Here we collect the maximum zone-centre phonon frequency without LO shift, c-axis Drude plasma energy, elastic constant C12 and elastic constant C44 of 11 crystals that contain copper. Every value was calculated with PBEsol, using VASP.

| crystal | structure | max. phonon at Γ, no LO shift (cm⁻¹) | c-axis Drude plasma energy (eV) | C12 (GPa) | C44 (GPa) |
|---|---|---|---|---|---|
| InCuAu2 | P4/mmm | 163 | 8.672 | 107.2 | 45.8 |
| GaCuAg | P3m1 | 207 | 8.281 | 103.5 | 24.6 |
| InCu2Au | P3m1 | 224 | 7.144 | 110.6 | 34.2 |
| CuAgGe2 | P-3m1 | 219 | 6.205 | 88.6 | 34.5 |
| AlCuAu2 | I-4m2 | 228 | 5.427 | 174.5 | 45.6 |
| CuAgRhIr | P3m1 | 242 | 5.300 | 165.7 | 51.4 |
| NiCu2Pt | I4/mmm | 253 | 5.176 | 196.5 | 93.1 |
| Ti2CuRu | P4/mmm | 318 | 4.540 | 148.9 | 70.6 |
| SrZnCuGe2 | I-4m2 | 225 | 4.213 | 27.8 | 43.4 |
| ScCu2 | I4/mmm | 266 | 4.171 | 105.6 | 55.8 |
| TiAlCu | I4mm | 305 | 4.160 | 103.9 | 111.2 |

A higher maximum zone-centre phonon frequency without LO shift mostly goes with a lower c-axis Drude plasma energy in this table, although the trend is not strict. Not every crystal fits, though. CuAgRhIr has a higher maximum zone-centre phonon frequency without LO shift than SrZnCuGe2 (242 cm⁻¹ against 225 cm⁻¹), yet a higher c-axis Drude plasma energy (5.300 eV against 4.213 eV). Comparing Ti2CuRu with ScCu2 gives a further exception. Although Ti2CuRu has the higher maximum zone-centre phonon frequency without LO shift of the two (318 cm⁻¹ versus 266 cm⁻¹), its c-axis Drude plasma energy is higher: 4.540 eV for Ti2CuRu and 4.171 eV for ScCu2. If we split the table, the 3 crystals that contain gold come to a mean c-axis Drude plasma energy of 7.081 eV, against 5.256 eV for all others. The c-axis Drude plasma energy ranges from 4.160 eV for TiAlCu up to 8.672 eV for InCuAu2.